**Computed effective hole mass and band gap for a set of crystals that contain hafnium**

The table lists the effective hole mass and band gap of 8 crystals that contain hafnium, calculated with r2SCAN+D3(BJ) in GPAW.

| crystal | hole mass (mₑ) | band gap (eV) |
|---|---|---|
| HfSn2S6 (P-3m1) | 1.05 | 1.494 |
| HfSnS4 (P-3m1) | 0.89 | 1.375 |
| Hf3SeS5 (R3) | 0.73 | 1.237 |
| Hf2Se3S (P-3m1) | 0.29 | 0.863 |
| ZrHf2SeS5 (P3m1) | 0.33 | 0.814 |
| Hf2SnSe4S2 (Cm) | 0.46 | 0.756 |
| Hf2TiS6 (C2/m) | 0.70 | 0.710 |
| Hf4TiSe10 (C2/m) | 0.24 | 0.329 |

On the whole, sorting by band gap also sorts by effective hole mass, with some departures. The tendency fails for Hf2Se3S and Hf2TiS6. Although Hf2Se3S has the larger band gap (0.863 eV against 0.710 eV), its effective hole mass is smaller (0.29 mₑ against 0.70 mₑ). The largest band gap in the table belongs to HfSn2S6 (1.494 eV), the smallest to Hf4TiSe10 (0.329 eV). Averaged over the 3 crystals that contain tin, the band gap is 1.208 eV. For the remaining crystals it is 0.791 eV.